### Density of states near the Fermi level and Fermi velocity for a set of crystals with the hcp structure

Listed here are 11 crystals with the hcp structure with their density of states near the Fermi level and Fermi velocity, calculated with PBEsol in Quantum ESPRESSO 7.5. All structures were first relaxed with PBE.

| crystal | DOS within 0.2 eV of the Fermi level (states/eV per atom) | mean Fermi velocity (×10⁵ m/s) |
|---|---|---|
| Cs | 1.245 | 4.97 |
| Au | 0.314 | 12.67 |
| Sc | 2.023 | 2.26 |
| Ti | 1.102 | 2.69 |
| Tl | 0.448 | 10.54 |
| Pd | 2.430 | 2.19 |
| Zr | 1.041 | 2.84 |
| Al | 0.413 | 15.21 |
| Ru | 0.805 | 6.71 |
| Pt | 1.971 | 3.61 |
| Ni | 2.039 | 2.13 |

Where the density of states near the Fermi level is higher, the Fermi velocity is usually lower. An exception is Cs. Its density of states near the Fermi level is higher than that of Zr (1.245 states/eV per atom against 1.041 states/eV per atom), but its Fermi velocity is higher: 4.97 ×10⁵ m/s against 2.84 ×10⁵ m/s. The highest density of states near the Fermi level in the table is that of Pd, 2.430 states/eV per atom. The lowest is that of Au, 0.314 states/eV per atom.